Each of the 13 point defects in crystals that contain oxygen below is given with its defect formation energy, gap between filled and empty levels and outward shift of the neighbours. These were calculated with PBE in VASP.

```
crystal    crystal structure                                                                         defect  defect formation energy (eV)  gap between filled and empty levels (eV)  mean outward shift of neighbours (Å)
Sr2CaO3                P-3m1  Ca-on-Sr antisite, −2.4% biaxial strain in the (0001) plane, cell of 24 atoms                          −0.5                                       3.3                                  −0.1
LuYO3                    R32                                      O vacancy (site 1 of 2), cell of 29 atoms                           6.6                                       1.3                                   0.0
MgZn4CdO6                 Cm                                     Zn vacancy (site 2 of 4), cell of 23 atoms                           5.5                                       0.0                                   0.2
BaSnO3      cubic perovskite                                                   Ba vacancy, cell of 39 atoms                           8.5                                       0.0                                   0.1
TaNbB2O8               I-4m2                               Ta-on-B antisite (site 2 of 2), cell of 48 atoms                           6.1                                       0.0                                   0.3
Ga3InO6                   Cm                                      O vacancy (site 4 of 6), cell of 29 atoms                           4.1                                       0.8                                   0.1
TiGa2O5                 C2/c                                                   Ga vacancy, cell of 31 atoms                           8.1                                       0.0                                   0.2
Zr3HfO8                I-42m                                     Zr vacancy (site 2 of 2), cell of 23 atoms                          15.9                                       0.0                                   0.1
HfTi2GeO8               P2/m                                            Ge-on-Ti antisite, cell of 24 atoms                           4.5                                       1.7                                   0.0
MgZnO2                  P3m1                                            Mg-on-Zn antisite, cell of 36 atoms                          −2.4                                       1.9                                   0.0
Co3O4                  Fd-3m                                     Co vacancy (4-fold site), cell of 27 atoms                           1.6                                       0.0                                   0.1
MgSiO3                   R32                                                   Mg vacancy, cell of 39 atoms                           7.6                                       0.1                                   0.1
MgZnAl4O8              F-43m                            O vacancy (next to 3 Al and 1 Mg), cell of 27 atoms                           6.6                                       2.3                                   0.0
```

A larger gap between filled and empty levels goes with a smaller outward shift of the neighbours in most cases here.

Defect energies are for neutral defects. Atoms are taken from or given to the pure elements.